# Table of effective electron mass and band gap for crystals of space group Cm

For each of 9 crystals of space group Cm, the table gives the effective electron mass and band gap as calculated with SCAN in VASP 6.6.1. The geometries were taken from an earlier relaxation with PBE.

| crystal | electron mass (mₑ) | band gap (eV) |
|---|---|---|
| Si3Ge | 0.253 | 0.54 |
| Al3Ga3Sb2As4 | 0.060 | 0.66 |
| YAl3P2N2 | 0.367 | 1.09 |
| YAl2In3N6 | 0.166 | 1.15 |
| ScAl2GaIn2N6 | 0.218 | 1.77 |
| ScAl3In2N6 | 0.254 | 2.03 |
| Ga2SiGeO7 | 0.325 | 3.04 |
| Lu2SiGeO7 | 0.432 | 4.79 |
| Si4SN4O | 0.775 | 5.15 |

There is a general tendency for a larger effective electron mass to be accompanied by a larger band gap. Compare Si3Ge with YAl2In3N6: the effective electron mass is 0.253 mₑ for Si3Ge and 0.166 mₑ for YAl2In3N6, so larger for Si3Ge, whereas the band gap of Si3Ge, 0.54 eV, is smaller than that of YAl2In3N6, 1.15 eV. YAl3P2N2 and ScAl2GaIn2N6 likewise break the trend. The effective electron mass of YAl3P2N2 is larger, at 0.367 mₑ compared with 0.218 mₑ, whereas its band gap is smaller: 1.09 eV against 1.77 eV for ScAl2GaIn2N6.